The table lists the elastic constant C33, basal-plane phonon-limited resistivity at 300 K and electron–phonon coupling constant of 12 crystals of two elements, calculated with r2SCAN in the unnamed plane-wave code.

| crystal | structure | C33 (GPa) | basal-plane phonon-limited resistivity at 300 K (μΩ cm) | electron–phonon coupling λ |
|---|---|---|---|---|
| MoSi2 | I4/mmm | 541.03 | 16 | 0.1 |
| ZrB2 | P6/mmm | 443.12 | 5 | 0.1 |
| CoSn | P6/mmm | 292.57 | 52 | 0.2 |
| TiAl3 | I4/mmm | 236.63 | 9 | 0.2 |
| TaMo2 | I4/mmm | 429.76 | 4 | 0.2 |
| VSi2 | I4/mmm | 441.91 | 11 | 0.3 |
| TiMo2 | I4/mmm | 336.97 | 8 | 0.3 |
| Ti2N | rutile | 465.00 | 39 | 0.4 |
| TaSi2 | P6_422 | 494.11 | 38 | 0.4 |
| TiIr3 | I4/mmm | 505.91 | 23 | 0.5 |
| Al3Ag | I4/mmm | 176.12 | 6 | 0.5 |
| Ta2Ni | I4/mcm | 409.38 | 48 | 0.6 |

For these crystals, knowing the basal-plane phonon-limited resistivity at 300 K says little about the elastic constant C33. On average, the elastic constant C33 is 492.35 GPa for the 3 crystals that contain silicon and 366.16 GPa for the rest. The elastic constant C33 ranges from 176.12 GPa for Al3Ag to 541.03 GPa for MoSi2.